### Table: surface energy, electron affinity, mean nearest-neighbour distance and band gap of films that contain arsenic

The table below lists the surface energy, electron affinity, mean nearest-neighbour distance and band gap of 10 films that contain arsenic, calculated with PBE in VASP.

| crystal | crystal structure | film | surface energy (J/m²) | electron affinity (eV) | mean nearest-neighbour distance (Å) | band gap (eV) |
|---|---|---|---|---|---|---|
| GaAs(110) | zinc blende | 8.2 Å | 0.6 | 3.878 | 2.47 | 1.1 |
| AlGa2As3(010) | Imm2 | 12.2 Å | 0.5 | 4.107 | 2.47 | 1.0 |
| Al2Ga2SbAs3(11-20) | R3m | 8.3 Å | 0.5 | 4.015 | 2.50 | 1.0 |
| Al3SbAs2(11-20) | P3m1 | 4.2 Å | 0.5 | 3.684 | 2.46 | 1.8 |
| GaInAsN(11-20) | P3m1 | 7.6 Å | 0.4 | 4.557 | 2.10 | 0.5 |
| Al2BiAs(11-20) | R3m | 8.6 Å | 0.4 | 3.932 | 2.55 | 0.7 |
| Ga4InSb2As3(010) | Imm2 | 4.3 Å | 0.4 | 4.059 | 2.52 | 0.5 |
| Ga2In3As5(010) | Cm | 4.2 Å | 0.4 | 3.660 | 2.50 | 1.5 |
| GaIn2As3(11-20) | P3m1 | 4.3 Å | 0.4 | 3.663 | 2.53 | 1.5 |
| Al2InBi2As(010) | Cm | 8.9 Å | 0.3 | 3.731 | 2.61 | 0.7 |

- There is a general tendency for the electron affinity to fall as the band gap rises: a larger band gap mostly goes with a smaller electron affinity.
- AlGa2As3(010) and Al2BiAs(11-20) go against this tendency. The band gap is larger for AlGa2As3(010) (1.0 eV) than for Al2BiAs(11-20) (0.7 eV), whereas the electron affinity of AlGa2As3(010), 4.107 eV, is larger than that of Al2BiAs(11-20), 3.932 eV.
- The same is true of Al2Ga2SbAs3(11-20) and Al2InBi2As(010). With a band gap of 1.0 eV, Al2Ga2SbAs3(11-20) sits above Al2InBi2As(010) at 0.7 eV, yet the electron affinity of Al2Ga2SbAs3(11-20) (4.015 eV) is larger than that of Al2InBi2As(010) (3.731 eV).